## Summary of band gap, effective electron mass and volume per atom for crystals of space group P-3m1

For 6 crystals of space group P-3m1, the band gap, effective electron mass and volume per atom were calculated in Quantum ESPRESSO with PBEsol, and the table collects the results.

| crystal | band gap (eV) | electron mass (mₑ) | volume per atom (Å³) |
|---|---|---|---|
| ScIn3O6 | 1.22 | 0.243 | 13.04 |
| SrCa2N2 | 1.65 | 0.262 | 18.07 |
| SrCa2Sb2 | 1.07 | 0.536 | 35.04 |
| SrCa2As2 | 1.43 | 0.660 | 29.66 |
| SrCa2P2 | 1.54 | 0.702 | 27.67 |
| Li2AlRhO4 | 1.22 | 0.891 | 10.71 |

For effective electron mass, the extremes were Li2AlRhO4 at 0.891 mₑ and ScIn3O6 at 0.243 mₑ. No clear relation between volume per atom and effective electron mass showed up in this table. For SrCa2N2 0.262 mₑ, SrCa2P2 0.702 mₑ, SrCa2As2 0.660 mₑ, SrCa2Sb2 0.536 mₑ, the effective electron mass did not follow the step down the group in a consistent way.